Density of states near the Fermi level and maximum atomic spin moment for a set of films with (001) faces

We have now completed r2SCAN calculations in VASP 6.6.1 for 9 films with (001) faces, and the table below gives the resulting density of states near the Fermi level and maximum atomic spin moment for each of them. All calculations start from structures that had previously been relaxed with PBEsol.

<table>
<tr><th>crystal</th><th>crystal structure</th><th>film</th><th>DOS within 0.2 eV of the Fermi level (states/eV per atom)</th><th>max. spin moment of an atom (μB)</th></tr>
<tr><td>CoRu(001)</td><td>–</td><td>8 Å, Ru at the surface</td><td>1.234</td><td>2.0</td></tr>
<tr><td>CoPt(001)</td><td>P2/m</td><td>6.5 Å</td><td>0.935</td><td>2.1</td></tr>
<tr><td>MnAu2(001)</td><td>I4/mmm</td><td>13.0 Å</td><td>0.381</td><td>4.2</td></tr>
<tr><td>Co2NiCu2(001)</td><td>Immm</td><td>6.2 Å</td><td>0.959</td><td>2.0</td></tr>
<tr><td>MnS2(001)</td><td>Pa-3</td><td>5.4 Å</td><td>0.193</td><td>3.1</td></tr>
<tr><td>Fe2As(001)</td><td>P4/nmm</td><td>5.8 Å</td><td>0.872</td><td>2.7</td></tr>
<tr><td>MnAs(001)</td><td>Pnma</td><td>11.9 Å</td><td>0.516</td><td>3.5</td></tr>
<tr><td>FeCo(001)</td><td>P2/c</td><td>5.7 Å</td><td>0.633</td><td>3.0</td></tr>
<tr><td>FeB(001)</td><td>Pnma</td><td>5.9 Å</td><td>0.391</td><td>2.5</td></tr>
</table>

In most cases, the crystals whose density of states near the Fermi level is higher are those whose maximum atomic spin moment is smaller. The comparison between FeCo(001) and FeB(001) runs the other way. Although the density of states near the Fermi level of FeCo(001) is higher, at 0.633 states/eV per atom against 0.391 states/eV per atom, its maximum atomic spin moment is larger, at 3.0 μB against 2.5 μB.